# Crystals that contain niobium: density and effective electron mass

The table lists the density and effective electron mass of 20 crystals that contain niobium, calculated with LDA in VASP. The column of mean atomic mass is derived from the formula of each crystal rather than calculated.

```
crystal                mean atomic mass (u)  density (g/cm³)  electron mass (mₑ)
LaScTaNbO8 (C2)                        48.8             6.82                2.23
NbVIn2O8 (P2)                          41.8             6.17                2.12
Sc2TaNbO8 (P2)                         41.0             6.03                1.92
ScNbCo2Bi2 (R3m)                      112.3            10.29                0.93
Ba3NbGa3Si2O14 (P321)                  43.2             5.19                0.92
Nb3Al2GaN8 (Pm)                        36.7             4.43                0.91
TaNbAg2O6 (Amm2)                       58.6             6.03                0.85
NbAlO4 (Cmmm)                          30.6             5.05                0.85
NbIrS (Pmn2_1)                        105.7             9.99                0.62
KNaTaNbO6 (R3)                         43.2             5.91                0.54
Nb2O5 (Pmmn)                           38.0             4.65                0.52
Sr2LaNbO6 (Amm2)                       50.3             5.00                0.51
NbCuO3 (R-3c)                          40.9             6.37                0.50
CsCaHfNbO6 (F-43m)                     54.0             6.74                0.48
RbCaHfNbO6 (F-43m)                     49.3             6.33                0.47
NaCaHfNbO6 (F-43m)                     43.0             5.69                0.47
KCaHfNbO6 (F-43m)                      44.7             5.82                0.46
NbBiC2 (P6_3mc)                        81.5             7.37                0.45
SrLi2TaNbO7 (I4mm)                     40.6             5.86                0.41
K2TaNbO6 (R-3m)                        44.8             5.99                0.38
```

The effective electron mass is largest for LaScTaNbO8 (2.23 mₑ) and smallest for K2TaNbO6 (0.38 mₑ). Comparing the density with the effective electron mass for these crystals gives no clear relation. The effective electron mass does not change monotonically along NaCaHfNbO6 0.47 mₑ, KCaHfNbO6 0.46 mₑ, RbCaHfNbO6 0.47 mₑ, CsCaHfNbO6 0.48 mₑ, although only one element is replaced by the members of its group.